For 7 crystals that contain aluminium we compute the minimum direct gaps with HSE03, using the unnamed plane-wave code, and collect the results in the table below. The geometries rest on LDA, with which we relax each crystal before the calculations reported here. The column of mean atomic masses follows from the formulas and owes nothing to the calculations.

```
crystal    structure  minimum direct gap (eV)  mean atomic mass (u)
Al3GaInN5        R3m                     4.31                 33.55
GaAlN2         P-4m2                     4.11                 31.18
ScAlIn2O6         Cm                     4.05                 39.76
GaAlP2         P-4m2                     2.13                 39.66
AlGa2N3       P6_3mc                     3.81                 34.74
GaAlAs2        P-4m2                     1.90                 61.64
GaAlSb2        P-4m2                     1.18                 85.06
```

- Crystals with a higher mean atomic mass mostly have a smaller minimum direct gap.
- One exception concerns Al3GaInN5 and GaAlN2: Al3GaInN5 has the higher mean atomic mass, 33.55 u compared with 31.18 u, but its minimum direct gap, 4.31 eV, is larger than the 4.11 eV of GaAlN2.
- For ScAlIn2O6 the mean atomic mass is 39.76 u, for GaAlP2 it is 39.66 u, almost the same. The minimum direct gap, in contrast, differs clearly: 4.05 eV and 2.13 eV.